For 9 crystals that contain gold, densities of states near the Fermi level were calculated with PBE+D3(BJ), using GPAW. The results are tabulated below. Geometry came from a prior PBE relaxation. Mean atomic mass follows directly from composition and needs no calculation.

| crystal | mean atomic mass (u) | DOS within 0.2 eV of the Fermi level (states/eV per atom) |
|---|---|---|
| LaAu3 (P4/mmm) | 182 | 0.45 |
| Ga2Au (antifluorite) | 112 | 0.32 |
| CuAuSn (I4/mmm) | 126 | 0.31 |
| Au5Sn (R32) | 184 | 0.29 |
| InCuAu (Cmcm) | 125 | 0.28 |
| Au5Sb (R32) | 184 | 0.27 |
| InAu2 (Amm2) | 170 | 0.27 |
| Au5Bi (R32) | 199 | 0.25 |
| Au2Bi (cubic Laves) | 201 | 0.23 |

Of all entries, LaAu3 shows the highest density of states near the Fermi level (0.45 states/eV per atom) and Au2Bi the lowest (0.23 states/eV per atom). In most pairs of crystals, the one with the higher density of states near the Fermi level has the lower mean atomic mass. LaAu3 and InCuAu break the pattern. Density of states near the Fermi level: 0.45 states/eV per atom for LaAu3, 0.28 states/eV per atom for InCuAu. Mean atomic mass: 182 u for LaAu3, 125 u for InCuAu, so the mean atomic mass of LaAu3 is higher.